# Calculation of work function and density of states near the Fermi level for films that contain titanium

The work function and density of states near the Fermi level of 9 films that contain titanium were obtained from WC calculations performed with SIESTA and are collected in the table. Structural relaxation had been performed with PBE before the calculations reported here.

| crystal | crystal structure | film | work function (eV) | DOS within 0.2 eV of the Fermi level (states/eV per atom) |
|---|---|---|---|---|
| Ti3TlAg2Ge3(10-10) | – | 12 Å, Tl at the surface | 3.42 | 0.886 |
| TiN(110) | rock salt | 6.0 Å | 3.10 | 0.535 |
| Ti3CN2(001) | Immm | 18.2 Å | 2.70 | 0.372 |
| ZrTiSi2(100) | Pmn2_1 | 7.5 Å | 3.53 | 0.594 |
| Ti3CoPd2Ge3(010) | Amm2 | 17.2 Å | 3.71 | 0.755 |
| TiH2(110) | – | 8 Å, Ti at the surface | 2.81 | 0.509 |
| HfTiSi2(010) | P2_1/m | 5.6 Å | 3.81 | 0.510 |
| TiNbO4(010) | Cmmm | 3.4 Å | 5.16 | 0.581 |
| TiCrO4(010) | Cmmm | 9.7 Å | 5.88 | 0.304 |

Among the crystals listed, the density of states near the Fermi level is highest for Ti3TlAg2Ge3(10-10), at 0.886 states/eV per atom, and lowest for TiCrO4(010), at 0.304 states/eV per atom. For the crystals listed, the work function does not follow the density of states near the Fermi level in any evident way.